Energy above the bulk and layer spacing of sheets that contain tin

Calculations with PET-OMat-S+D3(BJ) in UPET 0.3.1 give the energy above the bulk and layer spacing of the 17 sheets that contain tin listed in the table below.

| crystal | form | energy above the bulk (J/m²) | layer spacing (Å) |
|---|---|---|---|
| ZrSn2S6 | 2 layers | 0.35 | 5.8173 |
| Sn2SeS3 | 2 layers | 0.34 | 5.9476 |
| SnSeS | 5 layers | 0.36 | 5.9204 |
| HfSn2SeS5 | 2 layers | 0.35 | 5.9056 |
| TiSn3SeS7 | 2 layers | 0.37 | 5.7983 |
| Sn4Se7S | 2 layers | 0.37 | 6.0410 |
| TiPtSnSe6 | 2 layers | 0.50 | 5.7843 |
| Sn3SeS5 | 2 layers | 0.33 | 5.9429 |
| SnSe2 | 5 layers | 0.40 | 6.0196 |
| ZrSnS4 | 4 layers | 0.38 | 5.7497 |
| ZrHfSn2S8 | 2 layers | 0.37 | 5.8117 |
| SnPbI4 | 2 layers | 0.19 | 7.0070 |
| PtSnSe3S | 4 layers | 0.52 | 5.3604 |
| PtSnS4 | 3 layers | 0.45 | 5.2752 |
| ZnSn3O4 | 2 layers | 0.42 | 4.6349 |
| PtSnSe2S2 | 3 layers | 0.51 | 5.3275 |
| ZrSnSe2S2 | 2 layers | 0.39 | 5.9398 |

The largest layer spacing in the table belongs to SnPbI4 (7.0070 Å), the smallest to ZnSn3O4 (4.6349 Å). Crystals with a larger layer spacing tend to have a lower energy above the bulk, though the rule is not without exceptions.

One departure from the rule is found in SnSe2, whose layer spacing of 6.0196 Å is larger than the 5.8173 Å of ZrSn2S6, while its energy above the bulk of 0.40 J/m² is higher than the 0.35 J/m² of ZrSn2S6. A similar layer spacing does not mean a similar energy above the bulk, as ZrSn2S6 and TiPtSnSe6 show. Their layer spacing is 5.8173 Å and 5.7843 Å, their energy above the bulk 0.35 J/m² and 0.50 J/m². Taking the 4 crystals that contain platinum on their own, we find a mean layer spacing of 5.4368 Å. For the remaining crystals the mean is 5.8874 Å.